For 9 films with (010) faces, we calculated the mean nearest-neighbour distance, work function and surface energy. The calculations used PBEsol and were carried out in the unnamed plane-wave code.

| crystal | crystal structure | film | mean nearest-neighbour distance (Å) | work function (eV) | surface energy (J/m²) |
|---|---|---|---|---|---|
| AuSn4(010) | Ccce | 5.9 Å | 2.82 | 3.8 | 0.4 |
| InSe(010) | Pnnm | 5.5 Å | 2.75 | 4.6 | 0.4 |
| NiPdSiGe(010) | P2_1/m | 3.4 Å | 2.25 | 4.6 | 1.4 |
| PtGe(010) | Pnma | 7.4 Å | 2.46 | 4.8 | 1.4 |
| RuPSe(010) | P2_1/c | 8.9 Å | 2.31 | 4.8 | 1.4 |
| PtIrSiGe(010) | Pmc2_1 | 12.2 Å | 2.41 | 4.9 | 2.1 |
| TiPtSi(010) | Pnma | 7.6 Å | 2.44 | 4.7 | 2.6 |
| MnFeP2(010) | Pmn2_1 | 10.4 Å | 2.23 | 4.9 | 3.0 |
| Ta3WMo2(010) | Amm2 | 6.4 Å | 2.57 | 4.0 | 3.7 |

Look down the table, and a pattern appears. A larger mean nearest-neighbour distance generally goes with a smaller work function. PtGe(010) and NiPdSiGe(010) break the pattern. The mean nearest-neighbour distance of PtGe(010), 2.46 Å, is larger than the 2.25 Å of NiPdSiGe(010). Even so, its work function is larger: 4.8 eV against 4.6 eV. The mean work function comes to 4.8 eV for the 3 crystals that contain platinum. It comes to 4.5 eV for all the others.